### Computed Drude plasma energy, formation energy and product of resistivity and mean free path of crystals of two elements

We run PBEsol calculations in VASP on 11 crystals of two elements and collect their Drude plasma energy, formation energy and product of resistivity and mean free path in the table below.

```
crystal          Drude plasma energy (eV)  formation energy (eV/atom)  resistivity × mean free path (×10⁻¹⁶ Ω m²)
CuO (P4_2/mmc)                        3.7                     -0.6467                                       11.83
Ti3Ru2 (I4/mmm)                       4.0                     -0.6335                                       14.16
Hf2Pd (I4/mmm)                        4.8                     -0.5298                                       12.10
NiAg (P4/mmm)                         5.7                      0.2768                                        7.34
V5Ru (Cmmm)                           6.2                     -0.2159                                        6.20
Li3Zn2 (R-3m)                         6.5                     -0.1580                                       10.21
In2Pd (P4/mmm)                        6.9                     -0.3676                                       10.41
Al5Ni (C2/m)                          7.4                     -0.1491                                        8.90
Cu2Ag (P4/nmm)                        8.0                      0.1741                                        8.39
Ir3Ru (Imm2)                          8.1                      0.0101                                        4.56
IrRu3 (Imm2)                          8.3                     -0.0462                                        4.92
```

- If we scan the formation energy column, NiAg comes out on top and CuO ends up at the bottom.
- The table shows a clear tendency. Crystals whose product of resistivity and mean free path is larger mostly have a formation energy that is lower.
- NiAg breaks this: its product of resistivity and mean free path is 7.34 ×10⁻¹⁶ Ω m² against 4.56 ×10⁻¹⁶ Ω m² for Ir3Ru, so it has the larger product of resistivity and mean free path, yet its formation energy of 0.2768 eV/atom is higher than the 0.0101 eV/atom of Ir3Ru.